# Data on films that contain potassium: band gap and mean nearest-neighbour distance

The table below lists the band gap and mean nearest-neighbour distance of 8 films that contain potassium, all calculated with PBE in Quantum ESPRESSO.

```
crystal        crystal structure                     film  band gap (eV)  mean nearest-neighbour distance (Å)
Cs2K(110)                      –  11 Å, Cs at the surface           0.00                                 4.54
KPb2(110)                      –  11 Å, Pb at the surface           0.00                                 3.27
K2InTl(110)                F-43m                   11.6 Å           0.00                                 3.21
KMg2(110)                      –  11 Å, Mg at the surface           0.00                                 3.71
K5Ca2Bi3(100)             I4/mmm                    8.5 Å           0.00                                 3.45
K2PdC2(11-20)              P-3m1                    5.2 Å           0.95                                 2.02
K2PtBr6(111)               Fm-3m                   18.3 Å           1.26                                 2.75
CsKF2(110)                P4/mmm                   11.7 Å           4.48                                 2.77
```

Among the entries, Cs2K(110) has the largest mean nearest-neighbour distance at 4.54 Å, while K2PdC2(11-20) has the smallest, at 2.02 Å. The band gap and the mean nearest-neighbour distance tend to move in opposite directions: where the band gap is larger, the mean nearest-neighbour distance is mostly smaller. The tendency does not hold for every pair. CsKF2(110) has the larger band gap (4.48 eV against 0.95 eV for K2PdC2(11-20)), yet its mean nearest-neighbour distance of 2.77 Å is larger than that of K2PdC2(11-20), at 2.02 Å.